**Table of ionisation energy, electron affinity and band gap for films that contain nitrogen**

The ionisation energy, electron affinity and band gap shown here were obtained from AM05 calculations in SIESTA for 6 films that contain nitrogen. For the geometry, structures that had previously been relaxed with PBE were used.

| crystal | crystal structure | film | ionisation energy (eV) | electron affinity (eV) | band gap (eV) |
|---|---|---|---|---|---|
| AlGaIn2N4(010) | Cm | 5.0 Å | 5.1 | 4.421 | 0.64 |
| Ba3BiN(10-10) | P6_3/mmc | 6.7 Å | 2.4 | 1.597 | 0.76 |
| Al2GaInN4(11-20) | P3m1 | 4.9 Å | 5.2 | 4.114 | 1.04 |
| GaAl3N4(010) | Cm | 7.9 Å | 5.6 | 3.156 | 2.46 |
| La2YSc2InN6(010) | – | 7 Å, La at the surface | 1.6 | 1.230 | 0.32 |
| In5AsN4(100) | Imm2 | 5.5 Å | 4.7 | 4.256 | 0.49 |

- The largest band gap in the table was found for GaAl3N4(010), at 2.46 eV, while the smallest band gap was that of La2YSc2InN6(010), at 0.32 eV.
- When the crystals were compared, those with a larger band gap mostly also had a higher ionisation energy.
- The trend was broken by Ba3BiN(10-10) and AlGaIn2N4(010): although the band gap of Ba3BiN(10-10) (0.76 eV) was larger than that of AlGaIn2N4(010) (0.64 eV), its ionisation energy (2.4 eV) was lower than that of AlGaIn2N4(010) (5.1 eV).
- Averaged over the 3 crystals that contain gallium, the band gap was 1.38 eV. For the other crystals it was 0.52 eV.